**Crystals that contain antimony and their computed mean nearest-neighbour distance and Poisson's ratio**

For 14 crystals that contain antimony, we calculated mean nearest-neighbour distance and Poisson's ratio with MACE-MPA-0 as implemented in MACE, and the results are collected below.

```
crystal	structure	mean nearest-neighbour distance (Å)	Poisson's ratio
Al2Ga2GeSb2Te	C2	2.56	0.29
AlGa3SbAs3	Amm2	2.51	0.29
Ga3SbAs2	P3m1	2.52	0.28
InAgSb2	P-6m2	2.96	0.42
Ga5SbP4	I-4	2.41	0.26
RhIrSb2Se2	P2_1	2.58	0.27
TaFeSb	half-Heusler	2.56	0.36
AlIn2Sb3	P3m1	2.77	0.31
GaB5Sb5As	Cm	2.26	0.32
AlGa2In2Sb2As3	Cm	2.56	0.29
BaTiNi2Sb2	R3m	2.60	0.27
Mg3Si2GeSb6	P31m	2.65	0.42
InBSbN	R3m	1.89	0.34
NiSbO3	R3	2.06	0.33
```

In this table, the mean nearest-neighbour distance and the Poisson's ratio show no clear relation to each other. A mean Poisson's ratio of 0.29 holds for the 6 crystals that contain gallium, while the rest average 0.34. TaFeSb and BaTiNi2Sb2 have nearly the same mean nearest-neighbour distance (2.56 Å and 2.60 Å), but clearly different Poisson's ratios: 0.36 against 0.27.